Crystals that contain titanium: Fermi velocity, mean nearest-neighbour distance and density of states near the Fermi level

Here we give the Fermi velocity, mean nearest-neighbour distance and density of states near the Fermi level of 10 crystals that contain titanium. The values come from MS2 calculations in VASP 6.6.1. The mean atomic mass comes from the formula alone, not from the calculations.

| crystal | structure | mean atomic mass (u) | mean Fermi velocity (×10⁵ m/s) | mean nearest-neighbour distance (Å) | DOS within 0.2 eV of the Fermi level (states/eV per atom) |
|---|---|---|---|---|---|
| ZrTiN2 | P4/mmm | 41.8 | 7.5 | 2.213 | 0.40 |
| TiNbN2 | P-6m2 | 42.2 | 2.4 | 2.176 | 0.63 |
| TiCo | WC type | 53.4 | 2.2 | 2.498 | 1.39 |
| TiAs | NiAs type | 61.4 | 3.2 | 2.588 | 0.75 |
| Ti3Sn | Cu3Au type | 65.6 | 1.9 | 2.923 | 1.26 |
| TiIn | P4/mmm | 81.3 | 3.9 | 2.960 | 0.72 |
| TiRu2Mo | P4/mmm | 86.5 | 4.6 | 2.624 | 0.69 |
| TiRh2W | P4/mmm | 109.4 | 4.4 | 2.711 | 0.81 |
| HfTi | Cmmm | 113.2 | 3.0 | 2.923 | 1.79 |
| TiTaW2 | P4/mmm | 149.1 | 4.9 | 2.750 | 1.19 |

Of all crystals here, TiIn has the largest mean nearest-neighbour distance. Its value is 2.960 Å. The smallest mean nearest-neighbour distance belongs to TiNbN2, with 2.176 Å. The table shows a trend. When the mean atomic mass is higher, the mean nearest-neighbour distance is mostly larger too. Among the departures from this tendency is TiTaW2. Its mean atomic mass of 149.1 u exceeds the 81.3 u of TiIn, whereas its mean nearest-neighbour distance (2.750 Å) is smaller than the 2.960 Å found for TiIn.